## Calculated band gap, density and volume per atom of crystals that contain silver

The following table holds calculated values of the band gap, density and volume per atom for 12 crystals that contain silver. The calculations were done with r2SCAN+D3(BJ)-ATM in the unnamed plane-wave code. The mean atomic mass is listed for reference. It follows from the formula and is not a result of the calculations.

```
crystal,structure,band gap (eV),density (g/cm³),mean atomic mass (u),volume per atom (Å³)
LiAg3,Cu3Au type,0.00,8.4,82.6,16.2
Cu3Ag,Cu3Au type,0.00,9.7,74.6,12.8
Zn3Ag3Ge2,Pmm2,0.00,8.5,83.1,16.3
InAg3,Cu3Au type,0.00,10.1,109.6,18.1
AlAgS2,I-42d,2.55,3.9,49.7,21.0
TaAgO3,R-3c,2.30,9.3,67.4,12.0
Cu2AgSn,P-6m2,0.00,8.4,88.4,17.5
Ag2O,Pn-3m,0.26,7.2,77.2,17.7
Ca3Ag3As2P,P-6,0.00,5.6,69.4,20.5
AlGaAg2O4,R-3m,1.47,6.9,47.1,11.4
ZnCuAgSnS4,I-4,0.37,4.8,60.5,21.0
LiTa2AgO6,R3,2.77,8.3,57.3,11.4
```

Where the mean atomic mass is higher, the density is mostly higher too. Against this tendency, Cu2AgSn has a higher mean atomic mass than Cu3Ag (88.4 u against 74.6 u) and still a lower density (8.4 g/cm³ against 9.7 g/cm³). Although the atoms of Cu2AgSn are heavier, it is the less dense of the two because they take up more room, with a volume per atom of 17.5 Å³ against 12.8 Å³ for Cu3Ag. Density is the mean atomic mass divided by the volume per atom, so the larger volume outweighs the extra mass. The density is highest for InAg3 (10.1 g/cm³) and lowest for AlAgS2 (3.9 g/cm³).